### Lattice parameter a and elastic constant C12 of crystals with the cubic Laves structure

The table below lists the lattice parameter a and elastic constant C12 of 14 crystals with the cubic Laves structure, all calculated with MACE-MPA-0 in MACE.

\begin{tabular}{lrr}
\hline
crystal & a (Å) & C12 (GPa) \\
\hline
TaFe2 & 6.82 & 165 \\
V2W & 7.01 & 159 \\
ZrCo2 & 6.93 & 142 \\
ZrMo2 & 7.61 & 136 \\
TiZn2 & 7.13 & 79 \\
HfZn2 & 7.33 & 64 \\
ZrZn2 & 7.37 & 60 \\
Mg2Hf & 8.02 & 49 \\
KAs2 & 8.35 & 39 \\
YZn2 & 7.70 & 38 \\
YAl2 & 7.88 & 31 \\
NaBi2 & 9.36 & 28 \\
LuMg2 & 8.44 & 28 \\
CsBi2 & 9.80 & 23 \\
\hline
\end{tabular}

There is a general tendency for the lattice parameter a to be smaller where the elastic constant C12 is higher, with some exceptions. The trend breaks for ZrMo2 relative to HfZn2, where a higher elastic constant C12 (136 GPa rather than 64 GPa) comes with a lattice parameter a that is larger, namely 7.61 Å rather than 7.33 Å. Of all the entries, TaFe2 shows the highest elastic constant C12 (165 GPa) and CsBi2 the lowest (23 GPa). The elastic constant C12 is not monotonic through TiZn2 79 GPa, ZrZn2 60 GPa, HfZn2 64 GPa, even though the crystals differ only by one element moving down its group. The mean elastic constant C12 is 113 GPa over the 3 crystals that contain zirconium and 64 GPa over the others.